# Calculated band gap, formation energy, volume per atom and density of crystals that contain caesium

Calculations with PBEsol in GPAW 26.7.0 gave the band gap, formation energy, volume per atom and density listed here for 8 crystals that contain caesium.

```json
[
  {"crystal": "Cs2LiGaCl6 (R-3m)", "band gap (eV)": 3.063, "formation energy (eV/atom)": -1.732, "volume per atom (Å³)": 25.8, "density (g/cm³)": 3.58},
  {"crystal": "CsRbH2 (R-3m)", "band gap (eV)": 2.231, "formation energy (eV/atom)": -0.193, "volume per atom (Å³)": 28.0, "density (g/cm³)": 3.26},
  {"crystal": "CsLiSe2 (P6_3/mmc)", "band gap (eV)": 1.022, "formation energy (eV/atom)": -0.675, "volume per atom (Å³)": 30.6, "density (g/cm³)": 4.04},
  {"crystal": "Cs2MgHfBr6 (P-3m1)", "band gap (eV)": 0.000, "formation energy (eV/atom)": -1.544, "volume per atom (Å³)": 32.0, "density (g/cm³)": 4.93},
  {"crystal": "CsTlCl3 (cubic perovskite)", "band gap (eV)": 0.000, "formation energy (eV/atom)": -1.362, "volume per atom (Å³)": 32.4, "density (g/cm³)": 4.55},
  {"crystal": "Cs2AgSbBr6 (Fm-3m)", "band gap (eV)": 0.625, "formation energy (eV/atom)": -1.226, "volume per atom (Å³)": 34.1, "density (g/cm³)": 4.75},
  {"crystal": "Cs3CoBr5 (I4/mcm)", "band gap (eV)": 0.779, "formation energy (eV/atom)": -1.453, "volume per atom (Å³)": 37.5, "density (g/cm³)": 4.21},
  {"crystal": "Cs2Ba2BrCl5 (Cmmm)", "band gap (eV)": 4.476, "formation energy (eV/atom)": -2.285, "volume per atom (Å³)": 42.9, "density (g/cm³)": 3.09}
]
```

A larger band gap tended to go with a lower density. Cs2LiGaCl6 and CsRbH2 went against this. Cs2LiGaCl6 had the larger band gap, 3.063 eV against 2.231 eV, but its density, 3.58 g/cm³, was higher than the 3.26 g/cm³ of CsRbH2. Of all entries, the density was highest for Cs2MgHfBr6 (4.93 g/cm³) and lowest for Cs2Ba2BrCl5 (3.09 g/cm³).

The band gaps from PBEsol are, as usual for this method, smaller than measured ones.